## Calculated densities of states near the Fermi level of crystals of space group P-3m1

The values in the table come from LDA calculations in Quantum ESPRESSO 7.5 and give the densities of states near the Fermi level of 10 crystals of space group P-3m1. Before these calculations, the crystal structures are relaxed with rev-vdW-DF2. The formula fixes the mean atomic mass, so this column does not depend on the calculations.

```
crystal    DOS within 0.2 eV of the Fermi level (states/eV per atom)  mean atomic mass (u)
Tl2HgC2                                                         0.54                   127
Ga2Ge2Te5                                                       0.40                   103
MgTl2C2                                                         0.41                    91
Ga2Pb2S5                                                        0.08                    79
GaCI                                                            0.31                    70
Ga2Sn2S5                                                        0.19                    60
GaCBr                                                           0.14                    54
Ga2Ge2S5                                                        0.11                    49
Ga2FeS4                                                         0.59                    46
FeBN2                                                           0.41                    24
```

The density of states near the Fermi level ranges from 0.08 states/eV per atom for Ga2Pb2S5 to 0.59 states/eV per atom for Ga2FeS4. Comparing the mean atomic mass with the density of states near the Fermi level, we see no consistent pattern in this table. For the crystals that contain gallium, 7 in number, the mean density of states near the Fermi level is 0.26 states/eV per atom, while the remaining crystals average 0.45 states/eV per atom.